Listed below are the surface energy and mean nearest-neighbour distance of 10 films that contain antimony, as calculated with r2SCAN in VASP 6.6.1.

| crystal | crystal structure | film | surface energy (J/m²) | mean nearest-neighbour distance (Å) |
|---|---|---|---|---|
| GaHgSbTe(11-20) | R3m | 6.6 Å | 0.3 | 2.6612 |
| NaZnSb(100) | P4/nmm | 6.6 Å | 0.4 | 2.8138 |
| In3SbP2(010) | Imm2 | 19.3 Å | 0.7 | 2.5942 |
| Al2Ga3Sb5(100) | Imm2 | 6.5 Å | 0.6 | 2.6557 |
| CsSbF6(11-20) | R-3 | 11.3 Å | 0.1 | 2.0451 |
| GaSb(100) | I-4m2 | 13.6 Å | 0.4 | 2.7961 |
| B5Sb2AsP2(11-20) | R3m | 6.9 Å | 1.2 | 2.0089 |
| SrAg4Sb2(10-10) | R-3m | 6.8 Å | 0.9 | 2.8391 |
| In3SbAsP(010) | Imm2 | 6.6 Å | 0.6 | 2.6355 |
| SrCuSb(11-20) | P6_3/mmc | 6.7 Å | 0.9 | 2.7533 |

The surface energy is highest for B5Sb2AsP2(11-20) (1.2 J/m²) and lowest for CsSbF6(11-20) (0.1 J/m²). The surface energy and the mean nearest-neighbour distance do not appear to be related in any systematic way here. When the table is divided into the 3 crystals that contain phosphorus and the others, mean surface energies of 0.8 J/m² and 0.5 J/m² are found, respectively.